**Computed values for films with (10-10) faces: density of states near the Fermi level, work function, surface energy and net spin moment per atom**

The table below lists the density of states near the Fermi level, work function, surface energy and net spin moment per atom of 8 films with (10-10) faces, all calculated with LDA in VASP.

```
crystal        crystal structure    film  DOS within 0.2 eV of the Fermi level (states/eV per atom)  work function (eV)  surface energy (J/m²)  net moment per atom (μB)
LiFeS2(10-10)              P-3m1  11.6 Å                                                      0.533                 5.0                   0.57                     0.151
MnNiS2(10-10)               R-3m   4.8 Å                                                      0.746                 5.4                  −0.02                     0.335
NbMnGe(10-10)              P-62m   5.5 Å                                                      0.938                 4.4                   2.88                     0.386
TiFe2(10-10)            P6_3/mmc  11.9 Å                                                      1.351                 4.4                   3.23                     0.448
NiPt(10-10)                 R-3m   4.6 Å                                                      1.929                 5.7                   2.45                     0.485
NiPd(10-10)                 R-3m   4.6 Å                                                      1.773                 5.3                   2.23                     0.563
CoPd(10-10)                P-3m1   6.8 Å                                                      1.223                 5.4                   2.11                     1.038
SmTe(10-10)            NiAs type   3.8 Å                                                      5.477                 3.6                   0.68                     2.999
```

Of all the crystals in the table, SmTe(10-10) has the largest net spin moment per atom, 2.999 μB, and LiFeS2(10-10) the smallest, 0.151 μB. Crystals with a higher density of states near the Fermi level tend to have a larger net spin moment per atom as well, though the rule is not without exceptions. NiPt(10-10) is an exception: its density of states near the Fermi level is higher than that of CoPd(10-10) (1.929 states/eV per atom against 1.223 states/eV per atom), yet its net spin moment per atom is smaller, 0.485 μB against 1.038 μB.